Crystals of three elements: bulk modulus, maximum zone-centre phonon frequency without LO shift, transverse speed of sound and density

Using MACE 0.3.16 with MACE-MPA-0, we obtained the bulk modulus, maximum zone-centre phonon frequency without LO shift, transverse speed of sound and density of 16 crystals of three elements, listed in the table below.

```
crystal   structure  bulk modulus (GPa)  max. phonon at Γ, no LO shift (cm⁻¹)  transverse speed of sound (km/s)  density (g/cm³)
SrCaSb       I4/mmm                  34                                198.03                             2.408              4.0
Y2InSn5      I4/mmm                  57                                140.59                             1.677              7.0
Co2BrN         P3m1                  57                                426.33                             2.066              6.5
HfTiS4           Pc                  67                                327.04                             2.623              5.3
PbBiO2     P6_3/mmc                  70                                431.46                             1.720              9.2
In2NiAg        P2/m                  73                                198.38                             1.946              8.1
Au4TeSe5       I4/m                  83                                147.96                             1.566              9.9
Cd2Bi2O7      Fd-3m                 103                                664.30                             2.592              7.8
MoTe3O12      Im-3m                 158                                881.22                             4.415              5.0
Al2CoNi        Imm2                 178                                347.80                             3.788              6.0
Al2CoPt        Imm2                 192                                331.95                             2.396              9.7
Co2Ni9Pt     P4/mmm                 222                                257.10                             3.170             10.2
WSiGe          C2/m                 234                                366.22                             3.850             11.0
NiRh2Ru        P3m1                 260                                250.66                             3.249             11.4
ZrHf5N6        C2/m                 274                                487.08                             3.199             12.6
PtRhW6       P4/mmm                 283                                119.14                             1.950             18.6
```

The density and the bulk modulus tend to move together. Where the density is higher, the bulk modulus is mostly higher too. An exception appears between PbBiO2 (density 9.2 g/cm³, bulk modulus 70 GPa) and Al2CoNi (density 6.0 g/cm³, bulk modulus 178 GPa). The density is higher for PbBiO2, but its bulk modulus is lower. Among the 3 crystals that contain platinum, the bulk modulus averages 232 GPa. Outside this group the average is 127 GPa. The bulk modulus is highest for PtRhW6 at 283 GPa and lowest for SrCaSb at 34 GPa.